### Values of minimum direct gaps for a set of crystals that contain oxygen

For 12 crystals that contain oxygen, I calculated the minimum direct gaps with PBE+U in SIESTA, and the results are in the table below. These calculations start from structures that had already been relaxed with PBEsol. The average atomic mass column needs no calculation beyond the formula itself.

```
crystal            mean atomic mass (u)  minimum direct gap (eV)
HfTiPb2O6 (R3m)                    73.7                      2.9
LiHf2BiO6 (R3)                     66.9                      3.1
LiHf2InO6 (R3)                     57.5                      4.2
SnO2 (Pbcn)                        50.2                      1.1
HfTiO4 (P2_12_12)                  48.4                      3.3
Zr2HfGeO8 (Pm)                     46.8                      4.2
HfSiGeSnO8 (Pmmm)                  43.8                      1.3
TiSnO4 (P6_3)                      38.4                      3.9
ZrTiO4 (P2_1/m)                    33.8                      3.8
V2O5 (Pmmn)                        26.0                      2.5
Li2NbVO6 (R3)                      25.4                      2.9
LiCoO2 (P6_3mc)                    24.5                      2.2
```

A mean minimum direct gap of 2.1 eV holds for the 3 crystals that contain tin, compared with 3.2 eV for the others. As far as this table goes, knowing the minimum direct gap tells you little about the mean atomic mass.